The table lists the in-plane Young's modulus and mean nearest-neighbour distance of 13 single layers, calculated with PET-OMAD-S in UPET.

```
crystal        in-plane Young's modulus (N/m)  mean nearest-neighbour distance (Å)
Sc2GeS4                                   118                                 2.48
MoTeS                                     106                                 2.51
MoSe2                                     103                                 2.51
TaSeS                                      76                                 2.50
TaWTe3S                                    73                                 2.57
TaSe2                                      70                                 2.58
TiS2                                       70                                 2.40
Al2TeSe                                    57                                 2.55
Ga3In3Te3SeS2                              44                                 2.58
GeTe                                       37                                 2.71
LiAlI4                                     22                                 2.76
GeI2                                       20                                 2.98
PbI2                                       10                                 3.21
```

- The mean nearest-neighbour distance and the in-plane Young's modulus broadly run in opposite directions: crystals with a larger mean nearest-neighbour distance generally have a lower in-plane Young's modulus.
- MoTeS and TiS2 run against this: MoTeS has the larger mean nearest-neighbour distance (2.51 Å against 2.40 Å), yet its in-plane Young's modulus is higher, 106 N/m against 70 N/m.
- The largest mean nearest-neighbour distance belongs to PbI2 and the smallest mean nearest-neighbour distance to TiS2.